**Volume per atom, isotopically pure lattice thermal conductivity at 300 K and Young's modulus of crystals that contain mercury**

The table lists volume per atom, isotopically pure lattice thermal conductivity at 300 K and Young's modulus for 8 crystals that contain mercury, calculated with PBEsol in VASP.

```
crystal   structure  volume per atom (Å³)  lattice thermal conductivity at 300 K, single isotopes (W/(m K))  Young's modulus (GPa)
K4HgP2         R-3m                  34.9                                                              1.19                  23.15
Rb2HgO2      I4/mmm                  24.1                                                              1.84                  32.47
Mg3HgSe4      P-43m                  26.8                                                              3.09                  39.97
Hg4SeS3        Pmm2                  26.4                                                              1.01                  41.59
MgHg2S3        Imm2                  24.4                                                              1.64                  44.81
ZnHg3S4       P-43m                  23.8                                                              1.50                  51.95
Ga2HgS4         I-4                  22.2                                                              3.12                  57.94
ZnHgS2       P6_3mc                  22.2                                                              2.16                  60.04
```

ZnHgS2 has the highest Young's modulus in the table, 60.04 GPa, and K4HgP2 the lowest, 23.15 GPa. Crystals with a larger volume per atom mostly have a lower Young's modulus. Hg4SeS3 does not fit this trend. Its volume per atom is larger than that of Rb2HgO2 (26.4 Å³ against 24.1 Å³), yet its Young's modulus is higher (41.59 GPa against 32.47 GPa). Rb2HgO2 and ZnHg3S4 match in volume per atom (24.1 Å³ against 23.8 Å³) but not in Young's modulus (32.47 GPa against 51.95 GPa).